Let's start with the table. It has 12 crystals of three elements, and the effective electron mass, mean nearest-neighbour distance and minimum direct gap for each come from calculations with LDA in CP2K 2026.2.

```json
[
  {"crystal": "Mg5Se4S", "structure": "R3m", "electron mass (mₑ)": 0.2, "mean nearest-neighbour distance (Å)": 2.523, "minimum direct gap (eV)": 2.32},
  {"crystal": "AlClO", "structure": "Pmmn", "electron mass (mₑ)": 0.4, "mean nearest-neighbour distance (Å)": 1.992, "minimum direct gap (eV)": 6.00},
  {"crystal": "MgCd2S3", "structure": "P6_3mc", "electron mass (mₑ)": 0.1, "mean nearest-neighbour distance (Å)": 2.481, "minimum direct gap (eV)": 1.40},
  {"crystal": "AlB2N3", "structure": "C2/m", "electron mass (mₑ)": 0.6, "mean nearest-neighbour distance (Å)": 1.487, "minimum direct gap (eV)": 3.16},
  {"crystal": "Al2GaN3", "structure": "I4/mmm", "electron mass (mₑ)": 0.5, "mean nearest-neighbour distance (Å)": 2.007, "minimum direct gap (eV)": 3.44},
  {"crystal": "GaAlN2", "structure": "Pca2_1", "electron mass (mₑ)": 0.3, "mean nearest-neighbour distance (Å)": 1.886, "minimum direct gap (eV)": 3.22},
  {"crystal": "Cd3Br4Cl2", "structure": "P-1", "electron mass (mₑ)": 0.3, "mean nearest-neighbour distance (Å)": 2.684, "minimum direct gap (eV)": 2.83},
  {"crystal": "Al3InN4", "structure": "Cm", "electron mass (mₑ)": 0.3, "mean nearest-neighbour distance (Å)": 1.904, "minimum direct gap (eV)": 2.44},
  {"crystal": "CsMgCl3", "structure": "R-3m", "electron mass (mₑ)": 0.4, "mean nearest-neighbour distance (Å)": 2.686, "minimum direct gap (eV)": 4.89},
  {"crystal": "ZrCoBi", "structure": "half-Heusler", "electron mass (mₑ)": 1.7, "mean nearest-neighbour distance (Å)": 2.640, "minimum direct gap (eV)": 1.71},
  {"crystal": "Zn4Te3S", "structure": "Cm", "electron mass (mₑ)": 0.1, "mean nearest-neighbour distance (Å)": 2.459, "minimum direct gap (eV)": 0.60},
  {"crystal": "CdSn3O4", "structure": "C2/m", "electron mass (mₑ)": 0.5, "mean nearest-neighbour distance (Å)": 2.170, "minimum direct gap (eV)": 1.10}
]
```

The mean nearest-neighbour distance spans from 1.487 Å for AlB2N3 up to 2.686 Å for CsMgCl3. If you try to match minimum direct gap against mean nearest-neighbour distance, nothing systematic comes out here.